Point defects in crystals that contain silicon: defect formation energy and density of states near the Fermi level

Here we compare 12 point defects in crystals that contain silicon. We calculate their defect formation energy and density of states near the Fermi level with r2SCAN, using VASP 6.6.1.

```
crystal,crystal structure,defect,defect formation energy (eV),DOS within 0.4 eV of the Fermi level (states/eV per atom)
CoNi3MoSi7,R3m,"Co interstitial, cell of 37 atoms",-0.527,0.4
Cd3Os4Si3,C2/m,"Cd vacancy (next to 4 Cd and 8 Os), cell of 29 atoms",0.110,0.6
SiGeSn2,P3m1,"Ge-on-Si antisite (next to 1 Ge and 3 Sn), cell of 32 atoms",-0.187,0.1
TiWSi4,F222,"W vacancy, cell of 35 atoms",2.816,0.3
Si3Sn,R-3m,"Sn interstitial, cell of 33 atoms",3.680,0.1
TiVSi2Ge2,F222,"Ge vacancy, cell of 35 atoms",1.162,0.4
HfTi2TaSi8,Pm,"Ti-on-Si antisite (site 6 of 8), cell of 24 atoms",0.075,0.4
Si4GeSnC4,Cm,"C vacancy (site 1 of 4), cell of 29 atoms",1.364,0.2
Ta2Si,I4/mcm,"Ta vacancy, cell of 23 atoms",3.184,0.5
BaPtSi3,I4mm,"Pt interstitial, cell of 26 atoms",0.809,0.3
Ba2SrSi6,P-1,"Sr interstitial, cell of 37 atoms",4.020,0.3
WMoSi4C6,P3m1,"C vacancy (site 5 of 6), cell of 47 atoms",2.040,0.3
```

The defect formation energy does not follow the density of states near the Fermi level in any clear way across these crystals.

The defect energies assume neutral defects and atoms exchanged with the pure elements.